### Crystals that contain platinum: degree of spin polarisation near the Fermi level and maximum atomic spin moment

We calculated the degree of spin polarisation near the Fermi level and maximum atomic spin moment of 6 crystals that contain platinum with rSCAN. The calculations used VASP. The table gives the results. All geometries had been optimized with PBEsol before this work. Unlike the other columns, the mean atomic mass needs no calculation. The formula gives it.

| crystal | mean atomic mass (u) | degree of spin polarisation (%) | max. spin moment of an atom (μB) |
|---|---|---|---|
| GdPtSn2 (P4/mmm) | 147.44 | 9.26 | 6.814 |
| FeNiPt2 (P4/mmm) | 126.17 | 53.35 | 3.400 |
| FePd2Pt (Heusler) | 115.94 | 35.17 | 3.466 |
| FeNiPdPt (P4/mmm) | 104.01 | 53.71 | 3.362 |
| Fe2Ni2Pt (I4mm) | 84.83 | 51.30 | 3.005 |
| Fe6CoNi2Pt (P4mm) | 70.65 | 60.83 | 3.069 |

The degree of spin polarisation near the Fermi level ranges from 9.26 % for GdPtSn2 to 60.83 % for Fe6CoNi2Pt. The mean atomic mass largely runs against the degree of spin polarisation near the Fermi level. Crystals with a higher degree of spin polarisation near the Fermi level mostly show a lower mean atomic mass. FeNiPt2 and FePd2Pt go against this trend. The degree of spin polarisation near the Fermi level of FeNiPt2 is higher (53.35 % against 35.17 %). Yet its mean atomic mass is higher: 126.17 u against 115.94 u.